This table lists the densities of states near the Fermi level of 8 crystals of space group C2/m that contain copper. The values were calculated with PBE in CP2K. The atomic positions and cells were relaxed with PBEsol beforehand. The mean atomic mass is not a calculated result. It follows directly from the chemical formula.

| crystal | DOS within 0.2 eV of the Fermi level (states/eV per atom) | mean atomic mass (u) |
|---|---|---|
| Al3Cu | 0.3 | 36 |
| Al2Cu3 | 0.2 | 49 |
| LiCuAgTe2 | 0.4 | 87 |
| AlCu | 0.2 | 45 |
| NiCu5 | 0.4 | 63 |
| TaCu | 0.7 | 122 |
| Zr2Cu | 1.0 | 82 |
| Zr2Hf2CuAu | 0.6 | 133 |

- Most crystals with a higher mean atomic mass also show a higher density of states near the Fermi level. This does not have to hold for every pair.
- One exception can be seen when Zr2Hf2CuAu is compared with Zr2Cu. Zr2Hf2CuAu has the higher mean atomic mass, 133 u against 82 u. But its density of states near the Fermi level is lower, 0.6 states/eV per atom against 1.0 states/eV per atom.
- A mean density of states near the Fermi level of 0.2 states/eV per atom is found for the 3 crystals that contain aluminium. The remaining crystals give a mean of 0.6 states/eV per atom.